# Electron affinity, ionisation energy and band gap of films with (0001) faces that contain oxygen

Below are electron affinity, ionisation energy and band gap for 8 films with (0001) faces that contain oxygen. All values come from PBE+D3 calculations run in CP2K 2026.2. The geometries come from a prior relaxation with PBEsol.

| crystal | crystal structure | film | electron affinity (eV) | ionisation energy (eV) | band gap (eV) |
|---|---|---|---|---|---|
| La2O3(0001) | P-3m1 | 12.1 Å | 1.406 | 5.5 | 4.1 |
| In2O3(0001) | R-3c | 7.3 Å | 5.117 | 6.8 | 1.7 |
| GeO2(0001) | P3_221 | 9.5 Å | 4.791 | 8.2 | 3.4 |
| Al2O3(0001) | R-3c | 6.5 Å | 2.113 | 7.3 | 5.2 |
| Ga2O3(0001) | R-3c | 6.7 Å | 4.140 | 7.3 | 3.1 |
| InCu3O2(0001) | R-3m | 13.0 Å | 4.073 | 4.3 | 0.2 |
| CdSnO3(0001) | R-3 | 15.0 Å | 4.997 | 6.5 | 1.5 |
| GaInO3(0001) | R-3 | 4.7 Å | 3.944 | 5.3 | 1.4 |

In general, the band gap increases with the ionisation energy, though not in every case. Compare In2O3(0001) and La2O3(0001). With 6.8 eV, the ionisation energy of In2O3(0001) is higher than the 5.5 eV of La2O3(0001), yet its band gap, 1.7 eV, is smaller than 4.1 eV. At 5.2 eV, the band gap of Al2O3(0001) is the largest in the table. At 0.2 eV, that of InCu3O2(0001) is the smallest. The mean band gap is 1.1 eV among the 3 crystals that contain indium and 3.5 eV among the others.